This table contains calculated minimum optical phonon frequency and effective hole mass for 10 crystals of space group P3m1. Method: r2SCAN. Code: VASP.

```
crystal     min. optical phonon at Γ (cm⁻¹)  hole mass (mₑ)
MgBeCd2Te4                             23.7            0.36
Cd4Te3Se                               24.2            0.24
AlGa2Sb2P                              44.3            0.14
Al3Sb2As                               50.5            0.22
AlGa2As3                               57.6            0.17
AlGaInP3                               63.0            0.28
Al3AsP2                                84.4            0.34
ScAl2GaN4                              95.6            0.69
LaLuO3                                103.9            1.23
CaGaSnH                               126.3            0.10
```

Within this set, the effective hole mass gives no useful indication of the minimum optical phonon frequency. Extremes of effective hole mass: maximum 1.23 mₑ (LaLuO3), minimum 0.10 mₑ (CaGaSnH). Calculations of this kind do not show whether all of these crystals can be made. Some of them exist only on paper.